# Crystals that contain phosphorus: calculated mean nearest-neighbour distance, formation energy, effective hole mass and minimum direct gap

The following table reports calculated values of the mean nearest-neighbour distance, formation energy, effective hole mass and minimum direct gap for 8 crystals that contain phosphorus, obtained at the PW91 level in GPAW.

```
crystal            mean nearest-neighbour distance (Å)  formation energy (eV/atom)  hole mass (mₑ)  minimum direct gap (eV)
Al2AsP (R3m)                                      2.41                      -0.598             0.3                      2.1
Al3As2P (I-4m2)                                   2.44                      -0.574             0.3                      1.9
AlGaInP3 (Imm2)                                   2.42                      -0.438             0.2                      1.3
Al2Ga4As5P (Cm)                                   2.46                      -0.422             0.1                      0.7
GaP (zinc blende)                                 2.40                      -0.422             0.2                      1.4
Ga3As2P (I-4m2)                                   2.45                      -0.366             0.1                      0.5
GaBP2 (P-4m2)                                     2.16                      -0.200             0.3                      0.3
GaBP2 (P3m1)                                      2.10                      -0.126             0.3                      0.9
```

In most of these crystals a larger minimum direct gap is matched by a lower formation energy, although this holds as a tendency rather than a rule. One departure from the trend concerns GaBP2 (P3m1) and Ga3As2P. Although the minimum direct gap of GaBP2 (P3m1) is larger, at 0.9 eV compared with 0.5 eV, its formation energy is higher, -0.126 eV/atom against -0.366 eV/atom. A mean minimum direct gap of 1.5 eV is found for the 4 crystals that contain aluminium, whereas the others reach an average of 0.8 eV.